**Substitution energy, distance to the site's neighbours and change in volume per atom of zinc-doped crystals**

Here we have 8 zinc-doped crystals, and the table gives their substitution energy, distance to the site's neighbours and change in volume per atom as we calculate them with MACE-MPA-0 in MACE.

| crystal | crystal structure | defect | substitution energy (eV) | mean distance to neighbours (Å) | change in volume (%) |
|---|---|---|---|---|---|
| AlIn3BiSb3 | R3m | Zn-doped, cell of 32 atoms | 0.043 | 2.744 | -0.2 |
| Nb3Ga3N8 | Pm | Zn-doped, cell of 28 atoms | 0.744 | 2.077 | 0.9 |
| Ru | fcc | Zn-doped, cell of 27 atoms | 0.229 | 2.757 | 0.0 |
| AlBSb2 | R3m | Zn-doped, cell of 28 atoms | -1.490 | 2.676 | 3.6 |
| Ag3Au | Cu3Au type | Zn-doped, cell of 32 atoms | 0.081 | 2.909 | -0.5 |
| Ge | diamond | Zn-doped, cell of 54 atoms | 0.417 | 2.428 | -0.1 |
| AlGa3O6 | R3 | Zn-doped, cell of 40 atoms | 2.268 | 2.119 | 0.8 |
| GaN | wurtzite | Zn-doped, cell of 36 atoms | 1.133 | 2.039 | 0.4 |

- Of all these crystals, Zn-doped AlBSb2 shows the lowest substitution energy at -1.490 eV, while Zn-doped AlGa3O6 reaches 2.268 eV, the highest substitution energy here.
- When the substitution energy goes up, the distance to the site's neighbours mostly goes down.
- Compare Zn-doped Ru with Zn-doped AlBSb2. With 0.229 eV against -1.490 eV, Zn-doped Ru has the higher substitution energy, yet its distance to the site's neighbours of 2.757 Å comes out larger than the 2.676 Å we find for Zn-doped AlBSb2.
- The 3 crystals that contain gallium have a mean substitution energy of 1.382 eV, and the others have one of -0.144 eV.

All defects here carry no charge. Their energies refer to atoms exchanged with the pure elements.